# Point defects in crystals that contain tellurium compared by substitution energy and maximum gap near the Fermi level

Calculations with rev-vdW-DF2 in Quantum ESPRESSO give the substitution energy and maximum gap near the Fermi level shown here. The set holds 15 point defects in crystals that contain tellurium.

| crystal | crystal structure | defect | substitution energy (eV) | max. gap near the Fermi level (eV) |
|---|---|---|---|---|
| WMoTe3Se | P3m1 | V-doped, cell of 24 atoms | -0.5 | 0.41 |
| WMoTe2Se2 | P-6m2 | V-doped, cell of 24 atoms | -0.5 | 0.40 |
| Ge2As2Te5 | P-3m1 | Ga-doped, cell of 36 atoms | -0.2 | 0.24 |
| GeBi2Te4 | R-3m | Ga-doped, cell of 28 atoms | -0.1 | 0.48 |
| Mo2TeSeS2 | P3m1 | P-doped, cell of 24 atoms | -0.1 | 0.27 |
| SnBiSbTe4 | R3m | Zn-doped, cell of 28 atoms | 0.4 | 0.41 |
| SnSb2Te2Se2 | R3m | Bi-doped, cell of 28 atoms | 0.6 | 0.24 |
| WMoTe2SeS | P3m1 | Cl-doped, cell of 24 atoms | 0.7 | 0.32 |
| WTeSe | P-6m2 | P-doped, cell of 24 atoms | 0.9 | 0.38 |
| MoTeSe | P6_3mc | Bi-doped, cell of 24 atoms | 1.2 | 0.52 |
| WMo3Te5Se3 | P3m1 | Bi-doped, cell of 36 atoms | 1.3 | 0.33 |
| W2Te2SeS | P3m1 | Bi-doped, cell of 24 atoms | 1.3 | 0.37 |
| ScGe2SbTe5 | P3m1 | Hf-doped, cell of 36 atoms | 1.4 | 0.42 |
| Mo4Te5S3 | Pm | As-doped, cell of 24 atoms | 1.8 | 0.45 |
| Sc2Ge2Te5 | P-3m1 | Hg-doped, cell of 36 atoms | 3.1 | 0.29 |

Maximum gap near the Fermi level and substitution energy do not follow each other in any clear way in this set. Neutral defects are considered. Atoms are exchanged with the pure elements when the energies are computed.